Density of states near the Fermi level, c-axis Drude plasma energy and elastic constant C11 of crystals of space group I-4m2 that contain platinum

This table covers 8 crystals of space group I-4m2 that contain platinum. Its columns give the density of states near the Fermi level, c-axis Drude plasma energy and elastic constant C11. The numbers come from PBEsol calculations run in the unnamed code.

| crystal | DOS within 0.2 eV of the Fermi level (states/eV per atom) | c-axis Drude plasma energy (eV) | C11 (GPa) |
|---|---|---|---|
| ZrPtRuSi2 | 0.37 | 6.006 | 333.3 |
| HfPtRuSi2 | 0.36 | 6.061 | 327.4 |
| TiPtRuSi2 | 0.52 | 5.311 | 300.5 |
| Cu2PtRh | 1.29 | 3.459 | 269.4 |
| AlCuPt2 | 0.38 | 7.263 | 247.8 |
| AlCu2Pt | 0.33 | 8.322 | 229.6 |
| PdPtGe | 0.28 | 8.723 | 226.3 |
| Cu2AgPt | 0.35 | 6.632 | 194.5 |

The density of states near the Fermi level is highest for Cu2PtRh. Its value is 1.29 states/eV per atom. The density of states near the Fermi level is lowest for PdPtGe. Its value is 0.28 states/eV per atom. The c-axis Drude plasma energy and the density of states near the Fermi level tend to move in opposite directions. Where the c-axis Drude plasma energy is higher, the density of states near the Fermi level is usually lower. A few crystals may not follow this.

The trend has exceptions, and AlCuPt2 and HfPtRuSi2 are one example. AlCuPt2 has a higher c-axis Drude plasma energy than HfPtRuSi2 (7.263 eV versus 6.061 eV). Still, the density of states near the Fermi level of AlCuPt2 is higher (0.38 states/eV per atom versus 0.36 states/eV per atom). Here one element moves down its group: TiPtRuSi2 0.52 states/eV per atom, ZrPtRuSi2 0.37 states/eV per atom, HfPtRuSi2 0.36 states/eV per atom. The density of states near the Fermi level becomes smaller with every step.